# Point defects in crystals that contain silver: distance to the site's neighbours, change in volume per atom and density of states near the Fermi level

Calculations with HSE12s in the unnamed plane-wave code give the distance to the site's neighbours, change in volume per atom and density of states near the Fermi level for the 6 point defects in crystals that contain silver in the table below.

```
crystal    crystal structure                      defect  mean distance to neighbours (Å)  change in volume (%)  DOS within 0.4 eV of the Fermi level (states/eV per atom)
TiAg                  P4/nmm  Hf-doped, cell of 32 atoms                            2.924                   1.1                                                        0.3
AgPtBi2                P-3m1  Sb-doped, cell of 36 atoms                            2.847                  −0.5                                                        0.3
AgBF5                   P4/n                      2.5% O                            1.909                  −0.8                                                        0.2
BaMgAgGe2              I-4m2  Zn-doped, cell of 45 atoms                            2.761                   0.3                                                        0.2
Ag                  P6_3/mmc  Sb-doped, cell of 36 atoms                            2.985                   0.8                                                        0.3
Ag3Pt             Cu3Au type  Co-doped, cell of 32 atoms                            2.876                   0.0                                                        0.2
```

As a rule of thumb, a larger change in volume per atom goes with a larger distance to the site's neighbours in this table, with some exceptions. Hf-doped TiAg and Sb-doped Ag go against this. Although Hf-doped TiAg has the larger change in volume per atom of the two (1.1 % and 0.8 %), its distance to the site's neighbours of 2.924 Å is smaller than the 2.985 Å of Sb-doped Ag. Of all the crystals in the table, Sb-doped Ag has the largest distance to the site's neighbours, 2.985 Å, and AgBF5 with 2.5% O the smallest, 1.909 Å.